Using the unnamed code, the mean nearest-neighbour distances of 12 crystals of three elements were calculated with r2SCAN+rVV10. The results are set out in the table below. The mean atomic mass follows from the formula of each crystal and is not among the calculated results.

\begin{tabular}{lrr}
\hline
crystal & mean atomic mass (u) & mean nearest-neighbour distance (Å) \\
\hline
GaInTe2 (I4/mcm) & 109.9 & 2.83 \\
In2AuSb3 (Imm2) & 132.0 & 2.71 \\
ZrFe6Ge4 (R-3m) & 65.2 & 2.51 \\
VNi4Mo (Pmmn) & 63.6 & 2.50 \\
W3Te5O (Cm) & 133.9 & 2.43 \\
Y6AlN7 (C2/m) & 47.0 & 2.32 \\
PtSeO (P3m1) & 96.7 & 2.27 \\
Ca2PtO4 (Pbam) & 48.5 & 2.12 \\
Mg3Zn2O5 (R-3m) & 28.4 & 2.10 \\
HfSn3O8 (C2/m) & 55.2 & 2.05 \\
MgMn2O8 (P-3m1) & 23.8 & 1.63 \\
B4PN3 (P3m1) & 14.5 & 1.58 \\
\hline
\end{tabular}

Of all the crystals listed, GaInTe2 has the largest mean nearest-neighbour distance (2.83 Å) and B4PN3 the smallest (1.58 Å). By and large, mean nearest-neighbour distance and mean atomic mass rise together in this table, with a larger mean nearest-neighbour distance usually meaning a higher mean atomic mass. Not every pair fits, however. For GaInTe2 and W3Te5O the mean nearest-neighbour distance is 2.83 Å and 2.43 Å, and the mean atomic mass is 109.9 u and 133.9 u, so the larger mean nearest-neighbour distance here goes with the lower mean atomic mass.